Below are 11 point defects in crystals that contain platinum with their distance to the site's neighbours and change in volume per atom. The values were calculated with MACE-MPA-0, using MACE.

| crystal | crystal structure | defect | mean distance to neighbours (Å) | change in volume (%) |
|---|---|---|---|---|
| MnFePt6 | P4/mmm | 8.33% Ag | 2.799 | 0.7 |
| AlPt3 | Cu3Au type | Fe-doped, cell of 32 atoms | 2.769 | 0.0 |
| PdPtSi2 | Pmn2_1 | 12.5% Zn | 2.655 | 0.0 |
| PtP2 | Pa-3 | Ni-doped, cell of 24 atoms | 2.344 | −1.3 |
| ZnAu5Pt6 | P-6m2 | 6.67% Ag | 2.872 | −0.1 |
| PtSn | NiAs type | In-doped, cell of 32 atoms | 2.807 | 0.0 |
| PtIrSiGe | Pm | 25% Zn, −1.5% biaxial strain in the (001) plane | 2.694 | 0.0 |
| FeNi6Pt | P4/mmm | 4.17% Au | 2.663 | 2.1 |
| CoNiPt2 | Pmmm | 25% Al | 2.693 | 0.9 |
| FeNiPdPt | Pmmm | 12.5% Al | 2.664 | −0.2 |
| GaHg2PtPb2 | R-3m | Zn-doped, cell of 24 atoms | 2.907 | −0.9 |

In this table the change in volume per atom and the distance to the site's neighbours show no clear relation. Averaged over the 3 crystals that contain nickel, the change in volume per atom is 0.9 %, against −0.2 % for the rest. Of the crystals in the table, FeNi6Pt with 4.17% Au has the largest change in volume per atom, 2.1 %, and Ni-doped PtP2 the smallest change in volume per atom, −1.3 %.